Calculated effective hole mass, lattice parameter b, minimum direct gap and lattice parameter a of crystals of space group Cmm2 that contain oxygen

This entry collects the effective hole mass, lattice parameter b, minimum direct gap and lattice parameter a of 6 crystals of space group Cmm2 that contain oxygen. The values are results of LDA calculations performed with VASP 6.6.1.

```
crystal    hole mass (mₑ)  b (Å)  minimum direct gap (eV)  a (Å)
LuHf2NbO8            2.67  6.831                      2.7   6.75
ScHf2NbO8            1.97  6.751                      2.7   6.68
HfGeSn2O8            1.54  6.610                      2.0   6.58
SiGeSn2O8            1.43  6.366                      1.7   6.35
Hf2TaIrO8            1.52  6.722                      0.7   6.68
Hf2NbIrO8            1.37  6.719                      0.6   6.68
```

A tendency is apparent: the lattice parameter a is mostly larger in those crystals where the lattice parameter b is larger. Taking separately the 3 crystals that contain niobium, one obtains a mean lattice parameter a of 6.70 Å. The remaining crystals give 6.54 Å.